# Calculated elastic constant C13 and maximum zone-centre phonon frequency without LO shift for crystals of space group P-62m that contain phosphorus

We start from 7 crystals of space group P-62m that contain phosphorus. For each of them the table gives the elastic constant C13 and maximum zone-centre phonon frequency without LO shift, calculated at the PBEsol level with VASP.

```
crystal  C13 (GPa)  max. phonon at Γ, no LO shift (cm⁻¹)
NaSrP           22                                   248
BaNaP           22                                   208
NaCaP           23                                   292
CaLiP           29                                   398
SrP             30                                   423
CaCuP           57                                   324
LiRuP          122                                   520
```

Crystals with a higher maximum zone-centre phonon frequency without LO shift mostly have a higher elastic constant C13 as well, although this is a tendency rather than a strict rule. CaLiP and CaCuP go against this. The maximum zone-centre phonon frequency without LO shift is higher for CaLiP (398 cm⁻¹) than for CaCuP (324 cm⁻¹), whereas the elastic constant C13 of CaLiP, 29 GPa, is lower than that of CaCuP, 57 GPa. The maximum zone-centre phonon frequency without LO shift ranges from 208 cm⁻¹ for BaNaP to 520 cm⁻¹ for LiRuP. Split the table into the 3 crystals that contain sodium and the rest. The mean maximum zone-centre phonon frequency without LO shift is 249 cm⁻¹ in the first group and 416 cm⁻¹ in the second.